For 12 films that contain hafnium, we collect here the density of states near the Fermi level and work function as obtained from r2SCAN+SOC calculations carried out in the unnamed plane-wave code. The geometries were taken from an earlier relaxation with PBE.

| crystal | crystal structure | film | DOS within 0.2 eV of the Fermi level (states/eV per atom) | work function (eV) |
|---|---|---|---|---|
| Hf2TiCN2(110) | I4/mmm | 8.9 Å | 0.22 | 2.57 |
| HfNbO4(100) | Pmmn | 5.4 Å | 0.28 | 3.31 |
| HfNb2N3(10-10) | – | 8 Å, Hf at the surface | 0.35 | 4.03 |
| HfTaC2(11-20) | R-3m | 9.7 Å | 0.36 | 3.68 |
| HfN(001) | rock salt | 9.1 Å | 0.44 | 2.19 |
| HfTiSi2Ge2(110) | F222 | 8.7 Å | 0.47 | 4.02 |
| HfTiN2(001) | Pmmn | 12.5 Å | 0.53 | 3.69 |
| HfPdBi(110) | I4mm | 14.3 Å | 0.65 | 3.92 |
| ZrHfN(100) | Pmn2_1 | 4.9 Å | 0.88 | 3.46 |
| MgZr3Hf2(11-20) | – | 10 Å, Mg at the surface | 0.90 | 3.32 |
| Zr3Hf2Ga(11-20) | – | 10 Å, Ga at the surface | 1.17 | 3.60 |
| HfTi3(110) | P4/mmm | 4.2 Å | 1.25 | 3.98 |

For these crystals, the work function and the density of states near the Fermi level appear to vary independently of one another. For the 5 entries that contain nitrogen, the mean work function comes to 3.19 eV. The other entries average 3.69 eV. Although the work function of HfNb2N3(10-10) (4.03 eV) is close to that of HfTi3(110) (3.98 eV), the density of states near the Fermi level is quite different: 0.35 states/eV per atom for HfNb2N3(10-10) against 1.25 states/eV per atom for HfTi3(110).